# Calculated band gaps for crystals of space group C2/m that contain oxygen

These 14 crystals of space group C2/m that contain oxygen are listed with their band gaps, which we calculated with mBJ in VASP 6.6.1. Before these calculations, the structures had been relaxed with PBEsol. Unlike the other columns, the mean atomic mass is fixed by the formula rather than calculated.

```
crystal,mean atomic mass (u),band gap (eV)
HfO2,70,6.414
Li2HfO3,40,6.271
LiTaO3,47,5.656
LiNbO3,30,4.445
GaInO3,47,3.502
La2YAg3O6,66,3.479
V2Zn2O7,31,2.652
ScAlCu2O4,33,2.182
CuCrO2,37,1.922
ScGaCu2O4,38,1.750
AlGaAg2O4,47,1.695
ScInCu2O4,44,1.484
LiAu7O4,121,0.824
WSi2GeO8,37,0.553
```

Knowing the mean atomic mass here tells you little about the band gap. For the 4 crystals that contain lithium, the mean band gap comes to 4.299 eV. The others average 2.563 eV.